Calculated minimum direct gap, mean nearest-neighbour distance and formation energy for crystals of space group Cmc2_1

For 19 crystals of space group Cmc2_1, the minimum direct gap, mean nearest-neighbour distance and formation energy were calculated with PBEsol. The calculations were done in Quantum ESPRESSO 7.5. The table shows the results. The calculations did not produce the mean atomic mass. It was worked out from the formula.

| crystal | mean atomic mass (u) | minimum direct gap (eV) | mean nearest-neighbour distance (Å) | formation energy (eV/atom) |
|---|---|---|---|---|
| K2SiO3 | 25.71 | 4.00 | 1.97 | −2.38 |
| Cs2S3 | 72.40 | 1.37 | 2.60 | −0.89 |
| Ba2InSbS5 | 74.62 | 1.68 | 2.64 | −1.27 |
| Sc2SiO5 | 24.75 | 3.94 | 1.85 | −3.23 |
| NaCuO2 | 29.63 | 1.48 | 1.95 | −0.98 |
| Hf3N2O3 | 76.44 | 3.35 | 2.05 | −2.77 |
| Cs2Te3 | 129.72 | 0.48 | 3.22 | −0.75 |
| YAl2N3 | 30.82 | 2.35 | 1.95 | −1.54 |
| Zr3N2O3 | 43.71 | 2.83 | 2.07 | −2.68 |
| Si3N2O3 | 20.03 | 3.19 | 1.74 | −1.87 |
| Ge3N2O3 | 36.74 | 1.38 | 1.87 | −0.89 |
| Cs2Se3 | 100.55 | 0.85 | 2.85 | −0.84 |
| Al3Sb2P | 59.24 | 1.33 | 2.47 | −0.25 |
| Ti3N2O3 | 27.45 | 1.82 | 1.92 | −2.42 |
| Li2SnO3 | 30.10 | 2.13 | 1.94 | −1.83 |
| ZnCd2Te3 | 112.17 | 0.77 | 2.69 | −0.37 |
| BaZnF4 | 46.45 | 4.65 | 2.11 | −3.11 |
| Sc2TiO5 | 27.22 | 3.33 | 1.96 | −3.48 |
| Ag2GeS3 | 64.09 | 0.58 | 2.30 | −0.24 |

Most crystals with a larger minimum direct gap show a lower formation energy. This does not have to hold for every pair. One exception can be seen when K2SiO3 is compared with Sc2TiO5. K2SiO3 has the larger minimum direct gap, 4.00 eV against 3.33 eV. But its formation energy is higher, −2.38 eV/atom against −3.48 eV/atom. YAl2N3 and Ti3N2O3 also do not follow the tendency. Of the two, YAl2N3 has the larger minimum direct gap, 2.35 eV compared with 1.82 eV. Its formation energy, however, is higher. It is −1.54 eV/atom for YAl2N3 and −2.42 eV/atom for Ti3N2O3. In the series Cs2S3 1.37 eV, Cs2Se3 0.85 eV, Cs2Te3 0.48 eV, one element is replaced by the next one down its group. Each step decreases the minimum direct gap. BaZnF4 has a minimum direct gap of 4.65 eV. This is the largest minimum direct gap in the table. Cs2Te3 has the smallest minimum direct gap, at 0.48 eV. Of the crystals in the table, 3 contain silicon. Their mean minimum direct gap is 3.71 eV. The mean minimum direct gap of all others is 1.90 eV.